Here we present ionisation energy, minimum direct gap and electron affinity for 8 films that contain germanium, all calculated with HSE06 in the unnamed code. The crystal structures were relaxed beforehand with r2SCAN.

| crystal | crystal structure | film | ionisation energy (eV) | minimum direct gap (eV) | electron affinity (eV) |
|---|---|---|---|---|---|
| Cu2GeS3(010) | Imm2 | 11.0 Å | 5.3 | 0.752 | 4.5 |
| Cu2GeTeS2(100) | Imm2 | 7.8 Å | 5.6 | 1.163 | 4.4 |
| HfGeSe(100) | P4/nmm | 7.4 Å | 4.6 | 0.175 | 4.4 |
| HgGeS(11-20) | P3m1 | 10.7 Å | 5.4 | 1.571 | 4.0 |
| TiNiGe(110) | half-Heusler | 11.9 Å | 4.3 | 0.571 | 3.8 |
| Mg2Ge(110) | antifluorite | 13.5 Å | 4.1 | 0.865 | 3.3 |
| Si2GeSn(11-20) | R3m | 10.3 Å, H-capped | 4.8 | 1.642 | 3.2 |
| BaAlGeF(101) | P4/nmm | 11.6 Å | 2.2 | 0.211 | 2.0 |

Among these crystals, Cu2GeS3(010) has the largest electron affinity (4.5 eV) and BaAlGeF(101) the smallest (2.0 eV). The ionisation energy and the electron affinity broadly rise together: where the ionisation energy is higher, the electron affinity is mostly larger.

Si2GeSn(11-20) and TiNiGe(110) go against this trend: Si2GeSn(11-20) has the higher ionisation energy of the two (4.8 eV against 4.3 eV), yet its electron affinity is smaller (3.2 eV against 3.8 eV). The 3 crystals that contain sulfur have a mean electron affinity of 4.3 eV, compared with 3.3 eV for the rest.